**Density, mean nearest-neighbour distance and density of states near the Fermi level: results for crystals of space group P-43m**

This table covers 10 crystals of space group P-43m. Listed are density, mean nearest-neighbour distance and density of states near the Fermi level, calculated at the LDA level with Quantum ESPRESSO. Mean atomic mass is taken from the formula and is not an output of the calculations.

```json
[
  {"crystal": "GaIn3Bi4", "density (g/cm³)": 7.394, "mean nearest-neighbour distance (Å)": 2.79, "mean atomic mass (u)": 156, "DOS within 0.2 eV of the Fermi level (states/eV per atom)": 0.1},
  {"crystal": "Ga4C", "density (g/cm³)": 6.412, "mean nearest-neighbour distance (Å)": 2.01, "mean atomic mass (u)": 58, "DOS within 0.2 eV of the Fermi level (states/eV per atom)": 0.3},
  {"crystal": "Fe4N", "density (g/cm³)": 8.290, "mean nearest-neighbour distance (Å)": 1.74, "mean atomic mass (u)": 47, "DOS within 0.2 eV of the Fermi level (states/eV per atom)": 1.2},
  {"crystal": "Mn4N", "density (g/cm³)": 7.882, "mean nearest-neighbour distance (Å)": 1.77, "mean atomic mass (u)": 47, "DOS within 0.2 eV of the Fermi level (states/eV per atom)": 1.2},
  {"crystal": "Ti3TaC4", "density (g/cm³)": 6.047, "mean nearest-neighbour distance (Å)": 2.02, "mean atomic mass (u)": 47, "DOS within 0.2 eV of the Fermi level (states/eV per atom)": 0.4},
  {"crystal": "Ti3NbC4", "density (g/cm³)": 4.615, "mean nearest-neighbour distance (Å)": 2.02, "mean atomic mass (u)": 36, "DOS within 0.2 eV of the Fermi level (states/eV per atom)": 0.4},
  {"crystal": "Al3SbN4", "density (g/cm³)": 4.475, "mean nearest-neighbour distance (Å)": 1.96, "mean atomic mass (u)": 32, "DOS within 0.2 eV of the Fermi level (states/eV per atom)": 0.3},
  {"crystal": "Al3AsN4", "density (g/cm³)": 3.872, "mean nearest-neighbour distance (Å)": 1.93, "mean atomic mass (u)": 26, "DOS within 0.2 eV of the Fermi level (states/eV per atom)": 0.2},
  {"crystal": "Si7C", "density (g/cm³)": 2.579, "mean nearest-neighbour distance (Å)": 2.11, "mean atomic mass (u)": 26, "DOS within 0.2 eV of the Fermi level (states/eV per atom)": 0.1},
  {"crystal": "TiAl3N4", "density (g/cm³)": 3.620, "mean nearest-neighbour distance (Å)": 1.90, "mean atomic mass (u)": 23, "DOS within 0.2 eV of the Fermi level (states/eV per atom)": 0.5}
]
```

The 5 entries that contain nitrogen have an average density of states near the Fermi level of 0.7 states/eV per atom, compared with 0.3 states/eV per atom for all other entries. Crystals with a larger mean nearest-neighbour distance mostly have a lower density of states near the Fermi level. Ti3TaC4 and Al3AsN4 do not fit this pattern. Mean nearest-neighbour distance is larger for Ti3TaC4 (2.02 Å against 1.93 Å), while its density of states near the Fermi level is higher (0.4 states/eV per atom against 0.2 states/eV per atom).

Densities calculated with LDA are usually slightly too high, because the volumes come out slightly smaller than measured.